## Point defects in crystals that contain hydrogen and their calculated defect formation energy and maximum shift of a host atom

Listed here are 13 point defects in crystals that contain hydrogen together with their defect formation energy and maximum shift of a host atom, which were computed with SevenNet-l3i5 using SevenNet 0.13.0.

| crystal | crystal structure | defect | defect formation energy (eV) | max. shift of a host atom (Å) |
|---|---|---|---|---|
| Sr3CaHF7 | Amm2 | F vacancy (site 2 of 5), cell of 23 atoms | 6.33 | 0.4 |
| CaH2O2 | – | O vacancy, sheet, cell of 34 atoms | 4.21 | 1.0 |
| ThCu2H2 | P6/mmm | Th vacancy, cell of 29 atoms | 3.75 | 0.0 |
| YH2Cl | P6/mmm | Cl vacancy, cell of 31 atoms | 3.51 | 0.1 |
| TiH2 | fluorite | C interstitial, cell of 49 atoms | 1.46 | 0.1 |
| CuAsH2O4 | Pna2_1 | O vacancy (site 1 of 4), cell of 31 atoms | 1.25 | 0.8 |
| SrH2 | Pnma | Li interstitial, cell of 25 atoms | 0.69 | 0.3 |
| SrHBr | P4/nmm | H vacancy, cell of 23 atoms | 0.63 | 0.1 |
| Sr2H3I | P-3m1 | H vacancy (12-fold site), cell of 23 atoms | 0.34 | 0.2 |
| CsKH2F4 | I422 | Cs-on-K antisite, +1.6% biaxial strain in the (001) plane, cell of 32 atoms | -0.16 | 0.2 |
| ZrTiH2 | Pmmm | H interstitial, cell of 33 atoms | -0.68 | 0.1 |
| MgH4Cl2O2 | C2/m | Li interstitial, cell of 37 atoms | -1.09 | 1.1 |
| CaH2 | Pnma | O interstitial, cell of 49 atoms | -3.42 | 1.0 |

Across these entries, the defect formation energy does not follow the maximum shift of a host atom in any recognizable way.

Each defect is taken as neutral, and its energy is referred to the pure elements as the source and sink of atoms.